## The gap between filled and empty levels and defect formation energy of point defects in crystals that contain zinc

For 6 point defects in crystals that contain zinc we list here the gap between filled and empty levels and defect formation energy, which were obtained from calculations with r2SCAN, carried out in the unnamed code.

```
crystal      crystal structure                                                                              defect  gap between filled and empty levels (eV)  defect formation energy (eV)
TiZnO3                     R-3                                                         O vacancy, cell of 39 atoms                                      1.51                         5.423
ZnCdHg2Te4                 I-4                                   Zn-on-Hg antisite (site 2 of 2), cell of 32 atoms                                      0.49                        −0.610
Zn7Te4S3                  Imm2                                           S vacancy (site 2 of 2), cell of 27 atoms                                      1.19                         3.636
Zn4SeS3                   P3m1                                           S vacancy (site 1 of 3), cell of 31 atoms                                      1.55                         4.307
Zn3CdHg3Te7                R3m                                   Zn-on-Hg antisite (site 2 of 3), cell of 42 atoms                                      0.44                        −0.786
Zn3CdSeS3                   Cm  S vacancy (site 3 of 3), +1.6% biaxial strain in the (001) plane, cell of 31 atoms                                      1.73                         3.648
```

The defect formation energy and the gap between filled and empty levels tend to go together: where the defect formation energy is higher, the gap between filled and empty levels is mostly larger as well. Compare the O vacancy in TiZnO3 and the S vacancy in Zn3CdSeS3. Although the defect formation energy of the O vacancy in TiZnO3 is higher (5.423 eV against 3.648 eV), its gap between filled and empty levels (1.51 eV) is smaller than the 1.73 eV of the S vacancy in Zn3CdSeS3. Grouping the crystals shows a mean gap between filled and empty levels of 0.71 eV for the 3 that contain tellurium, set against 1.60 eV for all the others.

The energies of the defects, all of them neutral, are stated for atoms exchanged with the pure elements.